**Comparison of crystals of three elements by effective electron mass and band gap**

For 7 crystals of three elements, the table gives the effective electron mass and band gap. These are calculated values, obtained with revPBE+D3(BJ) in VASP. The geometries used here come from an earlier relaxation with PBE, not with the method that produced the tabulated values.

| crystal | electron mass (mₑ) | band gap (eV) |
|---|---|---|
| Zn3CdS4 (P3m1) | 0.168 | 1.630 |
| Rb5NaSe3 (P-62m) | 0.289 | 1.283 |
| Sr4P2O (I4/mmm) | 0.301 | 1.278 |
| Rb5AgSe3 (P-62m) | 0.288 | 1.038 |
| Rb5AuSe3 (P-62m) | 0.285 | 0.798 |
| MgCu2O4 (I4_1/a) | 2.432 | 0.577 |
| Rb5CuSe3 (P-62m) | 0.267 | 0.524 |

In this table the band gap and the effective electron mass show no clear relation to each other. Of all entries, MgCu2O4 has the largest effective electron mass (2.432 mₑ) and Zn3CdS4 has the smallest effective electron mass (0.168 mₑ). Along the series Rb5CuSe3 0.267 mₑ, Rb5AgSe3 0.288 mₑ, Rb5AuSe3 0.285 mₑ, only one element changes, moving down a group of the periodic table, but the effective electron mass neither rises nor falls all the way.